We calculated the band gaps for 10 crystals that contain arsenic and collected the results in the table below. The method was PBE, and the program was GPAW. We did not calculate the mean atomic mass. It came straight from the formula of each crystal.

```
crystal            mean atomic mass (u)  band gap (eV)
Al2GaAs2P (I-4m2)                  50.8            1.3
LiBeAs (P4/nmm)                    30.3            1.0
Ga3AsP2 (Imm2)                     57.7            1.0
B2SbAs (R3m)                       54.6            0.7
Al3InB2As6 (Cm)                    55.6            0.3
ScAl2BAs4 (P3m1)                   51.2            0.2
Ga2InAs3 (Imm2)                    79.8            0.0
GaIr2As (P-6m2)                   132.3            0.0
In4As3P (Cmmm)                     89.4            0.0
Sb3As5 (R3m)                       92.5            0.0
```

The mean atomic mass and the band gap tended to move in opposite directions. Crystals whose mean atomic mass was higher mostly had a band gap that was smaller. Not all crystals followed this. Compared with ScAl2BAs4, Ga3AsP2 had a higher mean atomic mass, 57.7 u against 51.2 u, and still a larger band gap, 1.0 eV against 0.2 eV.